**Table of mean nearest-neighbour distances for crystals that contain tin**

None of the values in this table are measured. The mean nearest-neighbour distances of these 20 crystals that contain tin come from PBEsol calculations carried out in VASP. The mean atomic mass follows from the formula of each crystal and was not calculated.

```
crystal             mean nearest-neighbour distance (Å)  mean atomic mass (u)
TlAgSn2P4 (I-4)                                  2.4902                  84.2
NiCu2Ag3Sn2 (Pm)                                 2.6959                  93.4
SiSn (C2/m)                                      2.5321                  73.4
Ta4Ge2SnC3 (P3m1)                                2.1697                 102.4
Zn2SnO3 (P3m1)                                   2.0211                  49.6
Ni3PtSiSn (P3m1)                                 2.4185                  86.3
Ge6Sn2TeSe7 (Pm)                                 2.7009                  84.6
Ge4SnC (Cm)                                      2.2618                  70.2
Si5SnN8 (Pm)                                     1.7532                  26.5
GeSnSb2Te5 (Cm)                                  2.9168                 119.2
HfSnSe2S2 (Cm)                                   2.5791                  86.5
KScSn2O6 (Amm2)                                  2.0945                  41.7
CdSnSe2 (P4/mmm)                                 2.8926                  97.3
Si5GeSnC5 (P3m1)                                 1.9446                  32.7
Be2SiSnAs4 (I-4)                                 2.3065                  58.1
Si5Sn (P-6m2)                                    2.3913                  43.2
Ta3GeSnC3 (R3m)                                  2.1334                  96.3
ZnSnS2 (Pm)                                      2.4030                  62.1
Lu2MgSnO6 (P4/mmm)                               2.0472                  58.9
SiSn (P2_1)                                      2.5495                  73.4
```

You will see that mean atomic mass and mean nearest-neighbour distance tend to rise together: where the mean atomic mass is higher, the mean nearest-neighbour distance is mostly larger as well. The tendency does not hold everywhere. Take Ta4Ge2SnC3 and SiSn (P2_1): Ta4Ge2SnC3 has the higher mean atomic mass, 102.4 u against 73.4 u, but its mean nearest-neighbour distance of 2.1697 Å is smaller than the 2.5495 Å of SiSn (P2_1). Here is a further case. Compare Ta3GeSnC3, whose mean atomic mass is 96.3 u, with SiSn (C2/m), whose mean atomic mass is 73.4 u. Although Ta3GeSnC3 has the higher mean atomic mass, its mean nearest-neighbour distance of 2.1334 Å is smaller than the 2.5321 Å found for SiSn (C2/m). Of all the crystals listed, GeSnSb2Te5 has the largest mean nearest-neighbour distance (2.9168 Å) and Si5SnN8 the smallest (1.7532 Å). Take CdSnSe2 and Ta3GeSnC3. Their mean atomic masses are close, 97.3 u and 96.3 u, while their mean nearest-neighbour distances are clearly apart, 2.8926 Å and 2.1334 Å.